Crystals of space group Pmna: computed density and lattice parameter a

Below you find the density and lattice parameter a for 10 crystals of space group Pmna. The numbers are calculated values. We used PBEsol in the unnamed code.

| crystal | density (g/cm³) | a (Å) |
|---|---|---|
| Al5CuO8 | 4.2 | 5.6995 |
| GeSb | 6.9 | 5.5518 |
| ZnTe5 | 7.1 | 7.7182 |
| InSb | 7.2 | 5.7318 |
| SnSb | 7.2 | 5.7916 |
| HgTe5 | 7.5 | 7.8538 |
| Y2MnCo2Ni | 7.7 | 4.9581 |
| Nb2Co2CuAg | 9.5 | 4.9982 |
| In3Ru2Pb | 9.8 | 6.1418 |
| ZrTiTa2W2 | 13.7 | 5.4038 |

In this table, the lattice parameter a and the density show no clear relation. Of all crystals here, ZrTiTa2W2 has the highest density: 13.7 g/cm³. Al5CuO8 has the lowest density: 4.2 g/cm³.